We calculate the mean nearest-neighbour distance and density of states near the Fermi level of 12 crystals that contain thorium with r2SCAN+rVV10 in the unnamed code and collect the values in the table below.

```
crystal              mean nearest-neighbour distance (Å)  DOS within 0.2 eV of the Fermi level (states/eV per atom)
Th2Au (I4/mcm)                                      3.11                                                      1.125
Th2Pd (I4/mcm)                                      3.06                                                      0.984
Th2Cu (I4/mcm)                                      3.00                                                      1.037
ThPtPb (P-62m)                                      2.94                                                      0.534
ThPt2 (cubic Laves)                                 2.90                                                      0.763
ThNiPb (P-62m)                                      2.84                                                      0.615
ThNi2 (cubic Laves)                                 2.71                                                      0.982
ThRu2Ge2 (I4/mmm)                                   2.60                                                      0.439
ThRh2Si2 (I4/mmm)                                   2.57                                                      0.486
ThV2H2 (P6/mmm)                                     2.05                                                      0.848
ThFe2H2 (P6/mmm)                                    2.02                                                      0.520
ThPd2H2 (P6/mmm)                                    1.98                                                      0.395
```

ThPd2H2 shows the smallest mean nearest-neighbour distance, 1.98 Å, and Th2Au the largest, 3.11 Å. Crystals with a larger mean nearest-neighbour distance mostly have a higher density of states near the Fermi level as well. ThPtPb and ThNi2 go against this tendency: ThPtPb has the larger mean nearest-neighbour distance (2.94 Å against 2.71 Å), yet its density of states near the Fermi level is lower (0.534 states/eV per atom against 0.982 states/eV per atom). ThNiPb and ThV2H2 also break the tendency: ThNiPb has the larger mean nearest-neighbour distance (2.84 Å against 2.05 Å), yet its density of states near the Fermi level is lower than that of ThV2H2 (0.615 states/eV per atom against 0.848 states/eV per atom). Nearly equal mean nearest-neighbour distances, 2.05 Å for ThV2H2 and 2.02 Å for ThFe2H2, come with densities of states near the Fermi level that differ clearly, 0.848 states/eV per atom and 0.520 states/eV per atom.